Change in volume per atom and density of states near the Fermi level of ruthenium-doped crystals

Below are change in volume per atom and density of states near the Fermi level of 9 ruthenium-doped crystals. All values were calculated with r2SCAN in the unnamed code.

```
crystal   crystal structure                                                               defect  change in volume (%)  DOS within 0.4 eV of the Fermi level (states/eV per atom)
CaFe2As2             I4/mmm                                           Ru-doped, cell of 25 atoms                   1.3                                                        0.6
CuRh2Si             Heusler                                           Ru-doped, cell of 32 atoms                   0.0                                                        0.5
PaIr3                P4/mmm  Ru-doped, +2.4% biaxial strain in the (001) plane, cell of 32 atoms                   0.0                                                        0.5
ThOs2Si2             I4/mmm                                           Ru-doped, cell of 25 atoms                  -0.1                                                        0.4
NbN                 WC type                                           Ru-doped, cell of 36 atoms                  -0.2                                                        0.1
WSi2                 I4/mmm                                           Ru-doped, cell of 48 atoms                  -0.3                                                        0.1
IrO2               P4_2/mnm                                           Ru-doped, cell of 24 atoms                  -0.3                                                        0.5
HfN               rock salt                                           Ru-doped, cell of 32 atoms                  -0.7                                                        0.3
In5P3N2                 R3m                                           Ru-doped, cell of 30 atoms                  -1.9                                                        0.1
```

Where the change in volume per atom is larger, the density of states near the Fermi level is usually higher too. An exception: Ru-doped ThOs2Si2 has a larger change in volume per atom than Ru-doped IrO2 (-0.1 % against -0.3 %), while its density of states near the Fermi level is lower (0.4 states/eV per atom against 0.5 states/eV per atom). Of all crystals here, Ru-doped CaFe2As2 has the largest change in volume per atom and Ru-doped In5P3N2 the smallest. Split by whether they contain nitrogen, the crystals give mean change in volume per atom values of -0.9 % (3 crystals) and 0.1 % (the rest).